# Films that contain cobalt: surface energy and mean nearest-neighbour distance

For 13 films that contain cobalt, the table gives surface energy and mean nearest-neighbour distance as calculated with SevenNet-0 in SevenNet.

| crystal | crystal structure | film | surface energy (J/m²) | mean nearest-neighbour distance (Å) |
|---|---|---|---|---|
| AlCo(10-10) | R-3m | 6.3 Å | 1.7 | 2.406 |
| TiAlCoCu(110) | P4mm | 6.0 Å | 1.5 | 2.476 |
| MnCo2Si(110) | Heusler | 5.9 Å | 1.8 | 2.372 |
| CoNiSiGe(110) | Pmm2 | 9.0 Å | 0.7 | 2.335 |
| NbCo3(0001) | P6_3/mmc | 6.2 Å | 1.9 | 2.518 |
| TiCoSiGe(100) | Pmn2_1 | 5.7 Å | 1.2 | 2.392 |
| FeCo(110) | CsCl type | 11.9 Å | 2.0 | 2.440 |
| MnGaCo2(110) | Heusler | 8.0 Å | 1.8 | 2.454 |
| CoNi(10-10) | R-3m | 3.5 Å | 2.2 | 2.378 |
| CoGe(001) | P2_13 | 9.2 Å | 1.0 | 2.363 |
| CoSi2(111) | fluorite | 18.4 Å | 0.9 | 2.303 |
| Co2SiGe(100) | P2_1 | 9.0 Å | 0.9 | 2.327 |
| Co2Ni(0001) | CdI2 type | 12.0 Å | 1.9 | 2.484 |

Of the crystals in the table, NbCo3(0001) has the largest mean nearest-neighbour distance, 2.518 Å, and CoSi2(111) the smallest mean nearest-neighbour distance, 2.303 Å. In most cases, the surface energy is higher where the mean nearest-neighbour distance is larger. Compare TiAlCoCu(110) with CoNi(10-10): TiAlCoCu(110) has the larger mean nearest-neighbour distance, 2.476 Å against 2.378 Å, and still its surface energy (1.5 J/m²) is lower than that of CoNi(10-10) (2.2 J/m²).